For 6 crystals of space group P4/mmm, the formation energies were calculated with PBE. The calculations were performed with GPAW, and the results are collected in the table. The mean atomic mass depends only on the chemical formula and is therefore not a result of the calculations.

```
crystal     mean atomic mass (u)  formation energy (eV/atom)
In2Pt8As                   169.6                       -0.34
ZrTaC2                      74.0                       -0.81
Sr2NbAlO6                   39.1                       -2.94
Sn4TeSe2S                   99.1                       -0.36
MgSn3Pb2S6                  82.3                       -0.59
YTiSO2                      40.2                       -2.37
```

When the crystals are ranked by mean atomic mass, the order is identical to that obtained by ranking them by formation energy, without exception.